**Table of densities of states near the Fermi level, crystals that contain ruthenium**

Calculations with rev-vdW-DF2 in Quantum ESPRESSO 7.5 gave the densities of states near the Fermi level shown here. The set covers 9 crystals that contain ruthenium. The crystal structures were relaxed beforehand with r2SCAN. Mean atomic mass is a property of the formula, not an output of the calculations.

```
crystal             DOS within 0.2 eV of the Fermi level (states/eV per atom)  mean atomic mass (u)
Ti2TaRu4W (P4/mmm)                                                       1.23                   108
AlRu3Mo2 (P4/mmm)                                                        0.92                    87
AlRu3W2 (P4/mmm)                                                         0.83                   116
Ta2AlRu3 (P4/mmm)                                                        0.82                   115
Nb2PtRu (P4/mmm)                                                         0.76                   120
RuO2 (rutile)                                                            0.58                    44
Al6Cu2Ru (I4/mmm)                                                        0.43                    43
Ti2AlRu3 (P4/mmm)                                                        0.42                    71
HfRu (CsCl type)                                                         0.24                   140
```

Of all entries, Ti2TaRu4W shows the highest density of states near the Fermi level, 1.23 states/eV per atom. At the other end is HfRu, with 0.24 states/eV per atom. In this set, the density of states near the Fermi level does not follow the mean atomic mass.